Worked example on crystals of space group Cm that contain phosphorus: volume per atom and density

We calculated the volume per atom and density for 7 crystals of space group Cm that contain phosphorus with MACE-MPA-0 in MACE 0.3.16. The results are given in the table. The column for mean atomic mass did not come from the calculations. It was worked out from the formula.

| crystal | volume per atom (Å³) | density (g/cm³) | mean atomic mass (u) |
|---|---|---|---|
| In4SbAs2P | 30.329 | 5.21 | 95.2 |
| Ga4Sb3P | 27.330 | 5.13 | 84.4 |
| Ga3InAsP3 | 22.926 | 4.45 | 61.5 |
| Ga6P5N | 18.866 | 4.31 | 48.9 |
| Al2GaInP4 | 22.190 | 3.39 | 45.3 |
| AlGa3P4 | 20.973 | 3.56 | 45.0 |
| YAl3P4 | 22.924 | 2.66 | 36.7 |

Reading down the column, we found the largest volume per atom for In4SbAs2P (30.329 Å³) and the smallest volume per atom for Ga6P5N (18.866 Å³). As a rule, though not without exceptions, the crystals with the larger volume per atom were also those with the higher mean atomic mass. One exception was YAl3P4. Its volume per atom of 22.924 Å³ was larger than the 18.866 Å³ of Ga6P5N, but its mean atomic mass of 36.7 u was lower than the 48.9 u of Ga6P5N. A useful comparison was that of Ga3InAsP3 with YAl3P4. Their volumes per atom of 22.926 Å³ and 22.924 Å³ were almost equal, while their mean atomic masses of 61.5 u and 36.7 u were not. It should be kept in mind that calculations like these do not show whether all of these crystals can be made. Some exist only on paper.